Data set: minimum direct gap, mean nearest-neighbour distance and formation energy of crystals of space group P4/mmm

We calculate the minimum direct gap, mean nearest-neighbour distance and formation energy of 9 crystals of space group P4/mmm with r2SCAN, running the unnamed code, and collect the results in this table. The calculations do not produce the mean atomic mass. We compute it from the formula.

| crystal | minimum direct gap (eV) | mean atomic mass (u) | mean nearest-neighbour distance (Å) | formation energy (eV/atom) |
|---|---|---|---|---|
| Mg5ZnSe6 | 1.470 | 55.06 | 2.699 | -1.30 |
| KTi2AlO6 | 1.973 | 25.78 | 2.034 | -2.51 |
| Sr2TiPbO6 | 1.538 | 52.63 | 2.145 | -2.60 |
| Sr2HfPbO6 | 1.730 | 65.69 | 2.240 | -2.72 |
| SrTi2GeO6 | 2.530 | 35.20 | 2.094 | -2.78 |
| BaZr2PbO6 | 3.915 | 62.30 | 2.259 | -3.13 |
| BaSc2ZrO6 | 1.695 | 41.45 | 2.141 | -3.18 |
| La2YSc3O9 | 3.119 | 43.04 | 2.172 | -3.56 |
| ZrHfO4 | 3.893 | 55.62 | 2.194 | -3.71 |

A larger minimum direct gap generally goes with a lower formation energy in this table. Compare KTi2AlO6 with BaSc2ZrO6: KTi2AlO6 has a larger minimum direct gap (1.973 eV against 1.695 eV), and still its formation energy is higher (-2.51 eV/atom against -3.18 eV/atom).

These results describe crystals that may or may not be made in practice, and some of them exist only on paper.